## Table of maximum atomic spin moments for crystals of three elements

The maximum atomic spin moments shown here for 9 crystals of three elements come from PBEsol calculations run in SIESTA. All geometries were relaxed with PBE first, and the values here were calculated on those. The mean atomic mass is taken from the formula rather than from the calculations.

```
crystal            max. spin moment of an atom (μB)  mean atomic mass (u)
ZnNiO2 (R-3m)                                  1.54                 39.02
Al7Co4Cu3 (P3m1)                               1.10                 43.95
MnHgSe2 (R3m)                                  4.53                103.37
MnFeAs (P-62m)                                 3.11                 61.90
Mn3SnP (R-3m)                                  3.04                 62.90
Fe8Co5Ni3 (P2/m)                               2.75                 57.34
Mn3AgN (P-4m2)                                 3.12                 57.34
Mn3PdN (P-4m2)                                 3.08                 57.05
ZnCr2Se4 (spinel)                              3.18                 69.32
```

On the whole, a larger maximum atomic spin moment goes along with a higher mean atomic mass in this table. Mn3AgN doesn't follow this tendency: its maximum atomic spin moment is larger than that of Mn3SnP (3.12 μB against 3.04 μB), yet its mean atomic mass is lower (57.34 u against 62.90 u). The maximum atomic spin moment ranges from 1.10 μB for Al7Co4Cu3 up to 4.53 μB for MnHgSe2.